The following table contains calculated values: the minimum direct gap, ionisation energy, mean nearest-neighbour distance and surface energy of 13 films that contain magnesium, obtained with PBEsol in the unnamed code.

\begin{tabular}{lrrrrrr}
\hline
crystal & crystal structure & film & minimum direct gap (eV) & ionisation energy (eV) & mean nearest-neighbour distance (Å) & surface energy (J/m²) \\
\hline
Mg2C(111) & antifluorite & 12.5 Å & 0.737 & 3.015 & 2.35 & 0.96 \\
MgZnO2(10-10) & R-3m & 5.2 Å & 0.701 & 4.091 & 1.91 & 1.76 \\
BaMg2As2(11-20) & P-3m1 & 8.9 Å & 1.246 & 4.093 & 2.74 & 0.74 \\
Mg3P2(11-20) & P-3m1 & 8.3 Å & 0.907 & 4.369 & 2.54 & 0.94 \\
MgSiN2(11-20) & P3m1 & 10.8 Å & 1.663 & 4.597 & 1.77 & 0.90 \\
MgSnAs2(11-20) & R3m & 8.6 Å & 0.595 & 5.127 & 2.55 & 0.53 \\
MgBe2As2(11-20) & P-3m1 & 3.8 Å & 1.757 & 5.330 & 2.29 & 0.69 \\
Mg2Cd3Te3Se2(010) & Cm & 4.5 Å & 2.331 & 5.734 & 2.60 & 0.30 \\
MgCdHg3S5(100) & Imm2 & 4.1 Å & 1.546 & 5.758 & 2.43 & 0.29 \\
Mg2ZnSe2S(100) & Cmc2\_1 & 18.5 Å & 2.499 & 6.055 & 2.41 & 0.50 \\
Mg2V2O7(110) & C2/m & 5.0 Å & 2.780 & 7.470 & 1.76 & 0.62 \\
Mg2As2O7(110) & C2/m & 10.2 Å & 3.506 & 7.662 & 1.75 & 0.55 \\
MgTaNbO6(100) & P-42\_1m & 7.1 Å & 2.844 & 7.931 & 1.91 & 1.09 \\
\hline
\end{tabular}

On the whole, the crystals with the higher ionisation energy are also those with the larger minimum direct gap. MgSnAs2(11-20) and BaMg2As2(11-20) form an exception: with ionisation energy values of 5.127 eV and 4.093 eV, the minimum direct gap of MgSnAs2(11-20) (0.595 eV) is smaller than that of BaMg2As2(11-20) (1.246 eV). The tendency is also not followed by MgCdHg3S5(100) and MgBe2As2(11-20). In this pair it is MgCdHg3S5(100) that has the higher ionisation energy, at 5.758 eV compared with 5.330 eV for MgBe2As2(11-20). Its minimum direct gap, however, is smaller, amounting to 1.546 eV as against 1.757 eV. The minimum direct gap ranges from 0.595 eV for MgSnAs2(11-20) to 3.506 eV for Mg2As2O7(110). A mean minimum direct gap of 2.458 eV is found for the 4 crystals that contain oxygen, compared with 1.476 eV for the rest.